Maximum gap near the Fermi level and maximum atomic spin moment of point defects in crystals that contain aluminium

For 12 point defects in crystals that contain aluminium I calculated the maximum gap near the Fermi level and maximum atomic spin moment with PBEsol, running the calculations in GPAW. The table lists the results.

| crystal | crystal structure | defect | max. gap near the Fermi level (eV) | max. spin moment of an atom (μB) |
|---|---|---|---|---|
| AlCl3 | – | 16.7% Se, sheet | 3.6 | 0.38 |
| AlCuCl4 | P-42c | Hg-doped, cell of 24 atoms | 2.1 | 0.18 |
| Al2O3 | R-3c | H interstitial, cell of 41 atoms | 2.6 | 0.23 |
| Al2TeSe | – | 11.1% As, sheet | 1.2 | 0.17 |
| NbAlO4 | I-4m2 | Al-on-Nb antisite, cell of 30 atoms | 2.3 | 0.30 |
| ScAlCu2O4 | P2/m | O interstitial, cell of 33 atoms | 1.2 | 0.36 |
| AlGaAg2S4 | I-4 | Ag-on-S antisite, cell of 32 atoms | 1.1 | 0.10 |
| Al2AsP | P-4m2 | As vacancy, cell of 31 atoms | 0.3 | 0.04 |
| Cs2NaAlCl6 | Fm-3m | H interstitial, cell of 31 atoms | 1.8 | 0.14 |
| AlBN2 | Pm | N interstitial, cell of 33 atoms | 1.5 | 0.18 |
| ScAl3O6 | R3 | Al vacancy (site 1 of 3), cell of 39 atoms | 4.8 | 0.24 |
| AlN | wurtzite | 12.5% C, −0.5% biaxial strain in the (0001) plane | 3.2 | 0.20 |

Of all the crystals here, the Al vacancy in ScAl3O6 has the largest maximum gap near the Fermi level (4.8 eV) and the As vacancy in Al2AsP the smallest maximum gap near the Fermi level (0.3 eV). On the whole, a larger maximum gap near the Fermi level goes with a larger maximum atomic spin moment in this table. Against this tendency, the maximum atomic spin moment of AlN with 12.5% C (0.20 μB) is smaller than that of the O interstitial in ScAlCu2O4 (0.36 μB), although AlN with 12.5% C has a larger maximum gap near the Fermi level (3.2 eV against 1.2 eV).